### Results for crystals of four elements: band gaps

Using ABINIT 10.8.3 with G0W0@PBE, I calculated the band gaps of 13 crystals of four elements, as listed below. The structures were not relaxed in these runs, as that had already been done with PBEsol. The mean atomic mass was derived from the formula rather than from the runs.

| crystal | band gap (eV) | mean atomic mass (u) |
|---|---|---|
| SrAlSiH (P3m1) | 0.978 | 35.9 |
| LiCuIBr (P3m1) | 2.834 | 69.3 |
| MgPbSeS (P3m1) | 1.924 | 85.6 |
| KCuH2O2 (Pm) | 1.799 | 22.8 |
| AlB2PN2 (P3m1) | 1.643 | 17.9 |
| AlInSbAs (Pmm2) | 0.624 | 84.6 |
| KNaH2O2 (Pm) | 5.623 | 16.0 |
| YScGaN3 (P3m1) | 1.575 | 40.9 |
| CaGaSiH (P3m1) | 0.649 | 34.7 |
| KSr2AsI2 (P-6m2) | 1.808 | 90.5 |
| K2Be2BiAs (P-6m2) | 0.658 | 63.4 |
| RbCaInP2 (P-4m2) | 1.615 | 60.5 |
| RbInBrCl (P4mm) | 4.080 | 78.9 |

- In terms of band gap, KNaH2O2 was at the top with 5.623 eV and AlInSbAs at the bottom with 0.624 eV.
- In this table the band gap and the mean atomic mass showed no clear relation.
- Similar band gap did not mean similar mean atomic mass here: AlB2PN2 and RbCaInP2 had 1.643 eV and 1.615 eV, but 17.9 u and 60.5 u.